**Table: elastic constant C33, maximum zone-centre phonon frequency without LO shift, formation energy and Debye temperature of crystals of three elements**

You'll find 17 crystals of three elements listed below together with their elastic constant C33, maximum zone-centre phonon frequency without LO shift, formation energy and Debye temperature, each calculated with PBEsol using VASP.

\begin{tabular}{lrrrr}
\hline
crystal & C33 (GPa) & max. phonon at Γ, no LO shift (cm⁻¹) & formation energy (eV/atom) & elastic Debye temperature (K) \\
\hline
CuPN2 (I-42d) & 355.2 & 980.0 & -0.315 & 693 \\
HfSi4C5 (I-4) & 316.5 & 802.7 & -0.140 & 669 \\
Nb2AsC (P6\_3/mmc) & 361.9 & 627.5 & -0.750 & 556 \\
NaLi5P2 (P3m1) & 61.4 & 459.6 & -0.619 & 549 \\
MgSnN2 (R3m) & 230.5 & 662.9 & -0.347 & 452 \\
NaNbO3 (R-3) & 95.8 & 778.4 & -2.606 & 438 \\
Hf4CN2 (I4/mmm) & 402.4 & 661.3 & -1.455 & 432 \\
AlCuS2 (I-42d) & 123.2 & 436.2 & -0.839 & 404 \\
TaAlIr2 (P4/mmm) & 426.5 & 360.7 & -0.827 & 396 \\
NaSbO3 (R-3) & 88.4 & 641.8 & -1.728 & 390 \\
NiPt2Os (P4/mmm) & 468.2 & 216.2 & 0.165 & 367 \\
Ni2NCl (P-4m2) & 257.7 & 729.3 & 0.036 & 319 \\
SrAg2S2 (P-3m1) & 102.7 & 260.6 & -0.915 & 259 \\
SrIF (P6\_3/mmc) & 58.2 & 265.3 & -2.913 & 239 \\
LiYTe2 (R-3m) & 57.0 & 224.3 & -1.311 & 224 \\
BaAuAs (P-6m2) & 83.4 & 153.8 & -0.941 & 216 \\
LiAuSn (P6\_3/mmc) & 91.2 & 310.7 & -0.464 & 170 \\
\hline
\end{tabular}

On the whole, crystals with a higher maximum zone-centre phonon frequency without LO shift also have a higher Debye temperature, though not without exceptions. Ni2NCl has a higher maximum zone-centre phonon frequency without LO shift than NaLi5P2 (729.3 cm⁻¹ against 459.6 cm⁻¹), but its Debye temperature, 319 K, is lower than that of NaLi5P2, 549 K.